The table lists the mean nearest-neighbour distance, density and maximum zone-centre phonon frequency without LO shift of 18 crystals of four elements, calculated with MACE-MPA-0 in MACE 0.3.16.

```
crystal              mean nearest-neighbour distance (Å)  density (g/cm³)  max. phonon at Γ, no LO shift (cm⁻¹)
Ba6GeTeN2 (P-6m2)                                   2.91             5.30                                 346.3
Mg5PbSe4S2 (Cm)                                     2.57             3.53                                 325.7
Ta2WMoSi8 (C222)                                    2.56             8.64                                 370.8
AlCoCuIr (F-43m)                                    2.55            11.11                                 291.6
ZrZn4Sb2P2 (P4/mmm)                                 2.55             5.44                                 325.5
BaNbIr6Si4 (P6/mmm)                                 2.54            12.55                                 428.7
Al2Ni2CuRu (P-4m2)                                  2.46             6.03                                 367.1
Cs2ScInH6 (Fm-3m)                                   2.33             3.73                                1146.8
Ba2Hf2SO5 (Pmmm)                                    2.29             7.37                                 711.5
HfTi2CN2 (P3m1)                                     2.17             8.24                                 582.5
Hf3Nb2Cr3N8 (Pm)                                    2.13             9.91                                 527.5
ZrHf2Pb3O9 (Pm)                                     2.13             9.06                                 731.6
MgHfIn2O6 (P-3m1)                                   2.12             6.75                                 582.1
Ca2TiTaO6 (I4/m)                                    2.10             5.52                                 722.2
CrMo2CN2 (Imm2)                                     2.07             8.01                                 532.8
Pb2SbPO6 (Fm-3m)                                    2.02             8.40                                 740.2
HfTiSn2O8 (P-1)                                     2.02             6.75                                 745.8
HfSi2GeO8 (I-4m2)                                   1.70             5.88                                1053.1
```

Crystals with a higher maximum zone-centre phonon frequency without LO shift mostly have a smaller mean nearest-neighbour distance. Compare Cs2ScInH6 with CrMo2CN2: maximum zone-centre phonon frequency without LO shift 1146.8 cm⁻¹ against 532.8 cm⁻¹, mean nearest-neighbour distance 2.33 Å against 2.07 Å. The maximum zone-centre phonon frequency without LO shift of Cs2ScInH6 is higher, yet its mean nearest-neighbour distance is larger. Mean maximum zone-centre phonon frequency without LO shift: 755.2 cm⁻¹ for the 7 crystals that contain oxygen, 476.8 cm⁻¹ for the rest. Maximum zone-centre phonon frequency without LO shift ranges from 291.6 cm⁻¹ for AlCoCuIr to 1146.8 cm⁻¹ for Cs2ScInH6.